The table below lists the maximum zone-centre phonon frequency without LO shift and volume per atom of 8 crystals of three elements, all calculated with PET-MAD-S 1.6 in UPET.

```
crystal   structure  max. phonon at Γ, no LO shift (cm⁻¹)  volume per atom (Å³)
LiTl2Bi     Heusler                                    81                  28.9
CuAuPt2     Heusler                                   160                  15.2
MgCdSe2         R3m                                   289                  27.5
Zn5TeS4        R-3m                                   295                  17.5
Na6PN         P-6m2                                   303                  19.6
ThPt2Si2     I4/mmm                                   428                  17.6
Ir3WO8         C2/m                                   752                  10.9
Ge2SnO6        C2/c                                   960                  13.2
```

On the whole, the volume per atom runs against the maximum zone-centre phonon frequency without LO shift, with crystals of higher maximum zone-centre phonon frequency without LO shift mostly showing a smaller volume per atom. The trend does not hold for every pair. For Na6PN the maximum zone-centre phonon frequency without LO shift is 303 cm⁻¹, higher than the 160 cm⁻¹ of CuAuPt2, but the volume per atom of Na6PN is 19.6 Å³, which is larger than the 15.2 Å³ found for CuAuPt2. Among all entries, the highest maximum zone-centre phonon frequency without LO shift is found for Ge2SnO6 and the lowest maximum zone-centre phonon frequency without LO shift for LiTl2Bi, with values of 960 cm⁻¹ and 81 cm⁻¹ respectively.